Calculated minimum direct gaps for crystals that contain antimony

Calculations with vdW-DF2 in SIESTA gave the minimum direct gaps listed here. The table holds 6 crystals that contain antimony. Before these calculations, the structures had been relaxed with PBE+D3(BJ). Mean atomic mass comes from the formula alone. No calculation is needed.

| crystal | structure | minimum direct gap (eV) | mean atomic mass (u) |
|---|---|---|---|
| BiSbTe3 | C2/m | 0.16 | 142.7 |
| BiSb3Te3Se3 | R3m | 0.17 | 119.4 |
| SiSb2O5 | Imm2 | 1.10 | 44.0 |
| GeSb2O5 | Imm2 | 0.91 | 49.5 |
| Sb2CO5 | Imm2 | 1.27 | 41.9 |
| AgSbH4O4 | P2/m | 1.20 | 29.8 |

As a rule, a larger minimum direct gap comes with a lower mean atomic mass. The rule is not strict. Sb2CO5 and AgSbH4O4 are one exception. The minimum direct gap of Sb2CO5 is larger (1.27 eV against 1.20 eV). But its mean atomic mass is higher (41.9 u against 29.8 u).